Substitution energy and distance to the site's neighbours for point defects in crystals that contain nitrogen

This table holds calculated substitution energy and distance to the site's neighbours for 17 point defects in crystals that contain nitrogen. The calculations used PET-MAD-S 1.6 as implemented in UPET 0.3.1.

| crystal | crystal structure | defect | substitution energy (eV) | mean distance to neighbours (Å) |
|---|---|---|---|---|
| ZrTi2N3 | I4/mmm | Sn-doped, cell of 30 atoms | 5.754 | 2.2206 |
| Nb2WCN2 | P3m1 | Se-doped, cell of 24 atoms | 3.482 | 2.4117 |
| Ga3AlN4 | P-43m | B-doped, cell of 32 atoms | 2.292 | 1.6519 |
| Zr2TaNb5N5 | Pmm2 | Sn-doped, cell of 26 atoms | 3.351 | 2.2971 |
| TaW2N3 | P-6m2 | S-doped, cell of 24 atoms | 1.450 | 2.3901 |
| TaMo3N4 | P-6m2 | Ti-doped, cell of 32 atoms | −1.473 | 2.1725 |
| TiN | rock salt | Mo-doped, cell of 32 atoms | 3.186 | 2.1578 |
| ZrN | rock salt | S-doped, cell of 32 atoms | 2.083 | 2.4707 |
| Si3Ge3N8 | Pm | Ga-doped, cell of 28 atoms | 0.684 | 1.8686 |
| NbN | WC type | Pt-doped, cell of 36 atoms | 5.237 | 2.3753 |
| TaWMoN3 | P3m1 | Na-doped, cell of 24 atoms | 0.498 | 2.2936 |
| ZrHfTiN3 | P3m1 | Pb-doped, cell of 24 atoms | 6.852 | 2.4255 |
| TaNbCN | R3m | Cl-doped, cell of 28 atoms | 2.679 | 2.5551 |
| Ti2N | I4_1/amd | Se-doped, cell of 30 atoms | 4.848 | 2.3464 |
| Ta3N5 | Cmcm | Zr-doped, cell of 48 atoms | −0.466 | 2.1648 |
| AlInSbN | R3m | S-doped, cell of 28 atoms | −2.191 | 2.4936 |
| WN | WC type | La-doped, cell of 36 atoms | −0.613 | 2.4389 |

B-doped Ga3AlN4 sits at the bottom in distance to the site's neighbours with 1.6519 Å. Cl-doped TaNbCN sits at the top with 2.5551 Å. In this set, the substitution energy is no guide to the distance to the site's neighbours.